**Table of volume per atom and formation energy for crystals of space group P3m1**

Listed here are 9 crystals of space group P3m1 together with their volume per atom and formation energy, which were obtained from LDA calculations in GPAW 26.7.0.

| crystal | volume per atom (Å³) | formation energy (eV/atom) |
|---|---|---|
| Al5GaN6 | 10.482 | -1.53 |
| ScAlSe3 | 23.224 | -1.27 |
| ZrPI | 25.412 | -1.02 |
| NbWSe2S2 | 18.727 | -0.94 |
| CrMoN2 | 8.658 | -0.86 |
| CdCuO2 | 12.873 | -0.80 |
| Al6As5P | 21.982 | -0.49 |
| GaIn5N6 | 14.355 | -0.24 |
| NbSi7C8 | 10.610 | -0.15 |

Among these crystals, ZrPI has the largest volume per atom, 25.412 Å³, and CrMoN2 the smallest volume per atom, 8.658 Å³. Here the volume per atom and the formation energy appear to be largely unrelated. Averaged over the 3 entries that contain nitrogen, the volume per atom is 11.165 Å³, whereas the remaining crystals average 18.805 Å³.